Calculated distance to the site's neighbours and change in volume per atom of lanthanum-doped crystals that contain sulfur

The table below lists the distance to the site's neighbours and change in volume per atom of 6 lanthanum-doped crystals that contain sulfur, as calculated with MACE-MPA-0+D3(BJ) in MACE 0.3.16.

```
crystal,crystal structure,defect,mean distance to neighbours (Å),change in volume (%)
ScAgP2S6,P-31c,"La-doped, cell of 40 atoms",2.8537,3.09
Ce2ZrS6,P-3m1,"La-doped, cell of 36 atoms",2.9092,0.43
WS2,P6_3/mmc,"La-doped, cell of 24 atoms",2.6912,5.37
ZrHfSnS6,P3m1,"La-doped, cell of 36 atoms",2.7546,2.06
BaCu2S2,I4/mmm,"La-doped, cell of 25 atoms",3.1422,-2.54
Ba3Sc2S6,I4/mmm,"La-doped, cell of 33 atoms",3.4165,-1.33
```

The extremes of the distance to the site's neighbours in this set are La-doped Ba3Sc2S6, at 3.4165 Å, and La-doped WS2, at 2.6912 Å, the former being the largest and the latter the smallest. As a rule, those crystals whose change in volume per atom is larger have a distance to the site's neighbours that is smaller. An exception is La-doped ScAgP2S6 compared with La-doped ZrHfSnS6. Its change in volume per atom is larger: 3.09 % versus 2.06 %. Its distance to the site's neighbours is larger: 2.8537 Å versus 2.7546 Å.